# Mean nearest-neighbour distance and band gap of crystals of three elements

Below are 15 crystals of three elements with their mean nearest-neighbour distance and band gap. I computed every value in CP2K at the PBE+D3 level. Keep in mind that PBE+D3 band gaps tend to be smaller than the measured gaps.

| crystal | structure | mean nearest-neighbour distance (Å) | band gap (eV) |
|---|---|---|---|
| Hg3Te2S | P3m1 | 2.707 | 0.000 |
| SrAuSi3 | I4mm | 2.653 | 0.000 |
| InCuAg2 | Pmn2_1 | 2.819 | 0.000 |
| Li2InSb | P4/mmm | 2.936 | 0.000 |
| Al2TeSe2 | R-3m | 2.581 | 0.000 |
| Cd3HgTe4 | P-43m | 2.838 | 0.273 |
| CdSiAs2 | I-42d | 2.441 | 0.545 |
| Ga2InN3 | Cmc2_1 | 1.995 | 0.608 |
| Ga3InP4 | Amm2 | 2.399 | 0.914 |
| SbSeBr | Pnma | 2.777 | 1.143 |
| Mg2ZnO3 | P-3m1 | 2.125 | 2.860 |
| Rb3HI2 | P4/mmm | 3.333 | 3.013 |
| LaGaO3 | Imma | 2.079 | 3.141 |
| BaIF | half-Heusler | 3.291 | 4.717 |
| AlPO4 | I-4 | 1.578 | 5.843 |

I could not find a clear link between the band gap and the mean nearest-neighbour distance in these data. I split the table into the 3 crystals that contain oxygen and the others. The mean band gap is 3.948 eV for the first group and 0.934 eV for the second.